The table covers 15 crystals of space group P4/mmm. For each one it lists the bulk modulus, longitudinal speed of sound, Young's modulus and elastic constant C11, as calculated in MACE 0.3.16 with MACE-MPA-0.

| crystal | bulk modulus (GPa) | longitudinal speed of sound (km/s) | Young's modulus (GPa) | C11 (GPa) |
|---|---|---|---|---|
| VIr | 262 | 5.348 | 305.19 | 476 |
| TaWGe4 | 168 | 5.230 | 263.79 | 269 |
| MnCo2Ni2Pt2Ru | 210 | 5.271 | 261.73 | 314 |
| RbYHf2O6 | 166 | 6.101 | 218.53 | 296 |
| KYHf2O6 | 167 | 6.297 | 216.24 | 303 |
| Fe2Ni3Pt | 194 | 5.236 | 207.92 | 324 |
| Ba4Sn5PbO15 | 135 | 5.789 | 203.99 | 245 |
| Ba2GaSbO6 | 122 | 5.779 | 191.04 | 244 |
| TiNiSi4 | 135 | 7.517 | 181.86 | 214 |
| Ba2TaOsO6 | 168 | 5.390 | 177.57 | 249 |
| SrCaCu2O4 | 113 | 6.191 | 160.39 | 250 |
| Fe5CoNiPt | 170 | 5.011 | 159.57 | 211 |
| Nb2CuRu | 147 | 4.788 | 132.21 | 224 |
| BaZrSeO2 | 90 | 5.294 | 125.00 | 193 |
| Ti2ZnAg | 117 | 5.076 | 115.36 | 155 |

In most cases, going to a crystal with a higher elastic constant C11 also brings a higher Young's modulus. A counterexample is Fe2Ni3Pt, which has a higher elastic constant C11 than TaWGe4 (324 GPa against 269 GPa) and still a Young's modulus that is lower (207.92 GPa against 263.79 GPa). If we sort the table by Young's modulus, VIr comes out on top with 305.19 GPa and Ti2ZnAg at the bottom with 115.36 GPa.